Table of Fermi velocity and density for crystals that contain titanium

Using PBEsol+SOC as implemented in VASP 6.6.1, the Fermi velocity and density of 6 crystals that contain titanium were calculated. The results are shown below. The mean atomic mass is taken from the formula of each crystal, not from the calculations.

```json
[
  {"crystal": "TiMoN2 (P-3m1)", "mean Fermi velocity (×10⁵ m/s)": 3.63, "mean atomic mass (u)": 43, "density (g/cm³)": 7.421},
  {"crystal": "TiAl3 (I4/mmm)", "mean Fermi velocity (×10⁵ m/s)": 4.60, "mean atomic mass (u)": 32, "density (g/cm³)": 3.434},
  {"crystal": "TiH2 (fluorite)", "mean Fermi velocity (×10⁵ m/s)": 1.91, "mean atomic mass (u)": 17, "density (g/cm³)": 3.954},
  {"crystal": "TiRu (CsCl type)", "mean Fermi velocity (×10⁵ m/s)": 6.87, "mean atomic mass (u)": 74, "density (g/cm³)": 8.766},
  {"crystal": "TiSe (WC type)", "mean Fermi velocity (×10⁵ m/s)": 2.25, "mean atomic mass (u)": 63, "density (g/cm³)": 6.367},
  {"crystal": "TiMo3 (Fm-3m)", "mean Fermi velocity (×10⁵ m/s)": 5.72, "mean atomic mass (u)": 84, "density (g/cm³)": 9.165}
]
```

Taken as a whole, the table shows a tendency for the Fermi velocity to be higher in crystals whose mean atomic mass is higher. For TiSe (mean atomic mass 63 u, Fermi velocity 2.25 ×10⁵ m/s) and TiAl3 (mean atomic mass 32 u, Fermi velocity 4.60 ×10⁵ m/s), the tendency fails: the higher mean atomic mass belongs to TiSe, yet its Fermi velocity is lower. TiRu shows the highest Fermi velocity in the table (6.87 ×10⁵ m/s), while the lowest belongs to TiH2 (1.91 ×10⁵ m/s).